This table lists the band gap and lattice parameter b of 7 crystals of space group Pnma that contain chlorine, calculated with PBEsol in GPAW.

| crystal | band gap (eV) | b (Å) |
|---|---|---|
| CdBiS2Cl | 1.893 | 3.9522 |
| PbCl2 | 3.708 | 4.4765 |
| CsSnCl3 | 3.017 | 4.2480 |
| SrCl2 | 5.254 | 4.4865 |
| TlPbCl3 | 2.601 | 4.4179 |
| SnCl2 | 2.927 | 4.3111 |
| KClO4 | 5.753 | 5.6527 |

Within the table, the band gap is largest for KClO4, at 5.753 eV, and smallest for CdBiS2Cl, at 1.893 eV. As a tendency, the lattice parameter b is larger for crystals whose band gap is larger. The tendency does not hold for CsSnCl3 and TlPbCl3. Although the band gap of CsSnCl3 is larger (3.017 eV compared with 2.601 eV), its lattice parameter b, 4.2480 Å, is smaller than that of TlPbCl3, 4.4179 Å.